The table below lists the minimum direct gap, surface energy, electron affinity and ionisation energy of 10 films that contain arsenic, calculated with PBEsol in Quantum ESPRESSO.

\begin{tabular}{lrrrrrr}
\hline
crystal & crystal structure & film & minimum direct gap (eV) & surface energy (J/m²) & electron affinity (eV) & ionisation energy (eV) \\
\hline
Ga5As4P(100) & Imm2 & 6.0 Å & 0.457 & 0.776 & 4.90 & 5.082 \\
Ga2In2SbAs3(11-20) & R3m & 10.6 Å & 0.637 & 0.535 & 4.16 & 4.799 \\
GaIn4As4P(100) & I-4m2 & 6.3 Å & 0.728 & 0.631 & 4.67 & 4.913 \\
Al2In3As2P3(010) & Cm & 6.1 Å & 0.773 & 0.760 & 4.81 & 5.261 \\
In2BAs3(100) & Imm2 & 9.8 Å & 0.825 & 0.411 & 4.16 & 4.844 \\
Na2Mg2SbAs(110) & Pmma & 9.0 Å & 0.897 & 0.560 & 3.17 & 4.065 \\
BaSrZnAs2(11-20) & P3m1 & 6.6 Å & 0.943 & 0.469 & 2.87 & 3.811 \\
Al2Ga3AsP4(010) & Cm & 7.8 Å & 1.427 & 0.872 & 4.31 & 5.441 \\
Al2In3As4N(010) & R3m & 4.0 Å & 1.640 & 0.458 & 3.78 & 5.420 \\
Al3Ga2As5(11-20) & R3m & 4.0 Å & 1.861 & 0.624 & 3.78 & 5.473 \\
\hline
\end{tabular}

Of the crystals in the table, Ga5As4P(100) has the largest electron affinity (4.90 eV) and BaSrZnAs2(11-20) the smallest (2.87 eV). On the whole, the electron affinity is larger where the surface energy is higher. Na2Mg2SbAs(110) departs from this tendency: its surface energy is higher than that of In2BAs3(100) (0.560 J/m² against 0.411 J/m²), yet its electron affinity is smaller (3.17 eV against 4.16 eV).